Comparing crystals of space group R-3m by transverse speed of sound, volume per atom and elastic constant C33

For 12 crystals of space group R-3m we calculated the transverse speed of sound, volume per atom and elastic constant C33 with PET-OMAD-S in UPET 0.3.1, and the results are in the table below.

| crystal | transverse speed of sound (km/s) | volume per atom (Å³) | C33 (GPa) |
|---|---|---|---|
| CaZrBi2 | 1.794 | 28.92 | 75 |
| AgSbTe2 | 1.701 | 26.98 | 67 |
| In4Se3 | 1.621 | 25.28 | 66 |
| CdPbSe2 | 1.745 | 25.18 | 89 |
| GaAuTe2 | 1.764 | 23.59 | 97 |
| Zn3In2 | 1.377 | 19.95 | 50 |
| Pb2HN | 2.083 | 17.19 | 123 |
| AuPt | 1.373 | 15.91 | 264 |
| BaSiF6 | 2.436 | 13.03 | 127 |
| GaAuO2 | 2.431 | 11.95 | 437 |
| ScTaC2 | 4.320 | 11.44 | 420 |
| Hf2Nb3N5 | 3.722 | 10.82 | 417 |

- There is a rough trend that the volume per atom is smaller where the elastic constant C33 is higher.
- CaZrBi2 and Zn3In2 do not follow this. The elastic constant C33 of CaZrBi2 is higher (75 GPa versus 50 GPa), but its volume per atom of 28.92 Å³ is larger than the 19.95 Å³ of Zn3In2.
- Of all crystals in the table, GaAuO2 has the highest elastic constant C33 (437 GPa) and Zn3In2 the lowest elastic constant C33 (50 GPa).